## Maximum gap near the Fermi level and substitution energy of arsenic-doped crystals

For each of 17 arsenic-doped crystals, we calculated the maximum gap near the Fermi level and substitution energy with r2SCAN, using the unnamed plane-wave code.

```json
[
  {"crystal": "ScInSe2", "crystal structure": "R3m", "defect": "As-doped, cell of 52 atoms", "max. gap near the Fermi level (eV)": 0.3, "substitution energy (eV)": 1.571},
  {"crystal": "CaP", "crystal structure": "P-62m", "defect": "As-doped, cell of 72 atoms", "max. gap near the Fermi level (eV)": 0.6, "substitution energy (eV)": 0.024},
  {"crystal": "CdCu2GeS4", "crystal structure": "Pmn2_1", "defect": "As-doped, cell of 32 atoms", "max. gap near the Fermi level (eV)": 0.7, "substitution energy (eV)": 1.573},
  {"crystal": "SiGe", "crystal structure": "zinc blende", "defect": "As-doped, cell of 32 atoms", "max. gap near the Fermi level (eV)": 0.7, "substitution energy (eV)": 0.702},
  {"crystal": "In2Se3", "crystal structure": "–", "defect": "As-doped, sheet, cell of 30 atoms", "max. gap near the Fermi level (eV)": 0.7, "substitution energy (eV)": 1.942},
  {"crystal": "PbTiO3", "crystal structure": "P4mm", "defect": "As-doped, cell of 30 atoms", "max. gap near the Fermi level (eV)": 0.8, "substitution energy (eV)": 6.230},
  {"crystal": "Ba4Se3S5", "crystal structure": "P1", "defect": "As-doped, cell of 36 atoms", "max. gap near the Fermi level (eV)": 0.8, "substitution energy (eV)": 1.606},
  {"crystal": "Bi4Te3S3", "crystal structure": "–", "defect": "As-doped, sheet, cell of 20 atoms", "max. gap near the Fermi level (eV)": 0.9, "substitution energy (eV)": 1.619},
  {"crystal": "ZnS", "crystal structure": "P6_3mc", "defect": "As-doped, cell of 32 atoms", "max. gap near the Fermi level (eV)": 1.2, "substitution energy (eV)": 4.296},
  {"crystal": "Nb2W2MoS10", "crystal structure": "–", "defect": "As-doped, sheet, cell of 30 atoms", "max. gap near the Fermi level (eV)": 1.2, "substitution energy (eV)": 2.191},
  {"crystal": "CN", "crystal structure": "Pnnm", "defect": "As-doped, cell of 32 atoms", "max. gap near the Fermi level (eV)": 1.3, "substitution energy (eV)": 7.248},
  {"crystal": "ZnCdSeS", "crystal structure": "Pmm2", "defect": "As-doped, cell of 32 atoms", "max. gap near the Fermi level (eV)": 1.3, "substitution energy (eV)": 2.471},
  {"crystal": "GaN", "crystal structure": "zinc blende", "defect": "As-doped, cell of 54 atoms", "max. gap near the Fermi level (eV)": 1.5, "substitution energy (eV)": 3.468},
  {"crystal": "Ga2Se2S", "crystal structure": "Imm2", "defect": "As-doped, cell of 45 atoms", "max. gap near the Fermi level (eV)": 1.9, "substitution energy (eV)": 1.830},
  {"crystal": "LiTaO3", "crystal structure": "R3c", "defect": "As-doped, cell of 40 atoms", "max. gap near the Fermi level (eV)": 2.1, "substitution energy (eV)": 6.555},
  {"crystal": "CaO", "crystal structure": "rock salt", "defect": "As-doped, cell of 32 atoms", "max. gap near the Fermi level (eV)": 2.7, "substitution energy (eV)": 8.233},
  {"crystal": "MgO", "crystal structure": "rock salt", "defect": "As-doped, cell of 54 atoms", "max. gap near the Fermi level (eV)": 3.6, "substitution energy (eV)": 9.035}
]
```

The largest maximum gap near the Fermi level in the table, 3.6 eV, is found for As-doped MgO. At the other end, As-doped ScInSe2 has the smallest maximum gap near the Fermi level, 0.3 eV. On the whole, the higher the substitution energy, the larger the maximum gap near the Fermi level. The rule does not hold for every pair. Although As-doped PbTiO3 has the higher substitution energy (6.230 eV, compared with 1.830 eV for As-doped Ga2Se2S), its maximum gap near the Fermi level of 0.8 eV is smaller than the 1.9 eV of As-doped Ga2Se2S. The 4 crystals that contain oxygen have a mean maximum gap near the Fermi level of 2.3 eV, compared with 1.0 eV for the rest. Here the defects carry no charge, and the energies refer to atoms taken from or given to the pure elements.